## Computed mean nearest-neighbour distance and surface energy of films with (010) faces

This table collects calculated mean nearest-neighbour distance and surface energy for 17 films with (010) faces. The calculations used PBE and were carried out in VASP.

\begin{tabular}{lrrrr}
\hline
crystal & crystal structure & film & mean nearest-neighbour distance (Å) & surface energy (J/m²) \\
\hline
In2O3(010) & Pbcn & 5.6 Å & 2.1054 & 1.166 \\
Ba3Cd2Sb4(010) & C2/m & 9.9 Å & 3.0329 & 0.523 \\
HfVO4(010) & Pc & 9.9 Å & 1.8700 & 1.195 \\
InAlSb2(010) & Cm & 5.7 Å & 2.9089 & 0.131 \\
ZrTiSi4(010) & Amm2 & 5.4 Å & 2.5199 & 1.988 \\
AlCo(010) & C2/m & 5.8 Å & 2.4508 & 2.024 \\
ZnCd3Te2Se2(010) & Cm & 11.1 Å & 2.6160 & 0.198 \\
Al2CoCu(010) & Pmc2\_1 & 15.3 Å & 2.4558 & 1.561 \\
Bi4AsTe4I(010) & C2/m & 4.3 Å & 2.9202 & 0.177 \\
ZrHfO4(010) & Cmmm & 6.9 Å & 2.0054 & 0.702 \\
TaAl(010) & Cmmm & 6.3 Å & 2.7991 & 2.008 \\
GeSnO4(010) & Pmn2\_1 & 9.3 Å & 1.9409 & 0.926 \\
NbW(010) & Cmmm & 11.4 Å & 2.7599 & 2.652 \\
Ga3As2P(010) & Imm2 & 18.0 Å & 2.4165 & 0.570 \\
YNi(010) & Pnma & 4.1 Å & 2.4959 & 1.205 \\
NiPdSiGe(010) & Pmn2\_1 & 5.7 Å & 2.3775 & 1.222 \\
MgMnS2(010) & Cm & 3.6 Å & 2.3860 & 0.348 \\
\hline
\end{tabular}

At 3.0329 Å, the mean nearest-neighbour distance of Ba3Cd2Sb4(010) is the largest in the set. The mean nearest-neighbour distance of HfVO4(010), 1.8700 Å, is the smallest. Knowing the mean nearest-neighbour distance of a crystal here says little about its surface energy. The mean nearest-neighbour distance is almost equal for AlCo(010) and Ga3As2P(010), at 2.4508 Å and 2.4165 Å. Their surface energy differs clearly, with 2.024 J/m² against 0.570 J/m².